**Survey of density of states near the Fermi level and work function across films that contain molybdenum**

The table lists 11 films that contain molybdenum with their density of states near the Fermi level and work function. All values were calculated with PBEsol in CP2K. The crystal structures had been relaxed beforehand with r2SCAN.

| crystal | crystal structure | film | DOS within 0.2 eV of the Fermi level (states/eV per atom) | work function (eV) |
|---|---|---|---|---|
| BaMo3Te3(0001) | P6_3/m | 9.1 Å | 0.398 | 3.46 |
| TiMo3N2(010) | Imm2 | 8.4 Å | 0.609 | 3.69 |
| TaMoCN(11-20) | P-6m2 | 7.3 Å | 0.487 | 4.06 |
| NbMo2(10-10) | P-3m1 | 7.7 Å | 0.828 | 4.12 |
| Mo6C5(110) | C2/m | 8.8 Å | 0.456 | 4.16 |
| W3Mo4(110) | C2/m | 8.6 Å | 0.844 | 4.44 |
| Ta2MoCN2(010) | Amm2 | 9.1 Å | 0.595 | 4.56 |
| NbWMo(010) | Fmm2 | 4.5 Å | 1.057 | 4.68 |
| NiMo2(101) | I4/mcm | 5.5 Å | 1.095 | 4.69 |
| Ta2WMo2(010) | Fmmm | 4.6 Å | 1.218 | 4.79 |
| WMo2(010) | Fmmm | 11.1 Å | 0.771 | 4.86 |

Crystals with a larger work function tend to have a higher density of states near the Fermi level as well. The rule is not strict. Not every pair follows this. Mo6C5(110) has a work function of 4.16 eV, and TiMo3N2(010) one of 3.69 eV. The density of states near the Fermi level of Mo6C5(110) is lower, however, at 0.456 states/eV per atom compared with 0.609 states/eV per atom. The 3 crystals that contain carbon have a mean density of states near the Fermi level of 0.513 states/eV per atom. For the others, the mean is 0.853 states/eV per atom. A similar work function does not imply a similar density of states near the Fermi level. For NbMo2(10-10) the values are 4.12 eV and 0.828 states/eV per atom. For Mo6C5(110) they are 4.16 eV and 0.456 states/eV per atom. Among these crystals, the density of states near the Fermi level of Ta2WMo2(010) is highest, namely 1.218 states/eV per atom. That of BaMo3Te3(0001) is lowest, namely 0.398 states/eV per atom.